Here we look at 15 point defects in crystals that contain nitrogen. Their density of states near the Fermi level and change in volume per atom, given in the table, come from calculations with PBEsol carried out in the unnamed plane-wave code.

| crystal | crystal structure | defect | DOS within 0.4 eV of the Fermi level (states/eV per atom) | change in volume (%) |
|---|---|---|---|---|
| AlIn2AsN2 | Pm | Cd-doped, cell of 24 atoms | 0.09 | 2.2 |
| In3AsPN | P3m1 | Si-doped, cell of 54 atoms | 0.12 | -0.3 |
| In2AsN | P3m1 | S-doped, cell of 36 atoms | 0.17 | 3.4 |
| Al5GaAs3N3 | P3m1 | 20% Hg | 0.17 | 6.1 |
| TaNbN2 | P-6m2 | 6.25% F | 0.20 | 1.0 |
| NbWCN | Pmm2 | Hf-doped, −4.5% biaxial strain in the (010) plane, cell of 32 atoms | 0.20 | 0.9 |
| Ta3Nb5N8 | Pm | 10% Pb | 0.22 | 2.9 |
| Zr3HfCN3 | Amm2 | Bi-doped, cell of 32 atoms | 0.28 | 2.4 |
| HfN | rock salt | Mn-doped, cell of 32 atoms | 0.31 | -0.5 |
| HfNbCN | R3m | B-doped, cell of 28 atoms | 0.31 | 0.7 |
| Hf2Ti3C2N3 | R3m | Ta-doped, cell of 40 atoms | 0.31 | -0.5 |
| TiNbCN | R3m | Hf-doped, cell of 28 atoms | 0.33 | 1.7 |
| WN | WC type | 5.56% La | 0.41 | 4.6 |
| WMo3N4 | Cm | V-doped, cell of 32 atoms | 0.43 | -0.9 |
| Nb2N | P-31m | Bi-doped, cell of 27 atoms | 0.47 | 2.3 |

The change in volume per atom does not follow the density of states near the Fermi level in any obvious way here. The change in volume per atom is largest for Al5GaAs3N3 with 20% Hg, at 6.1 %, and smallest for V-doped WMo3N4, at -0.9 %.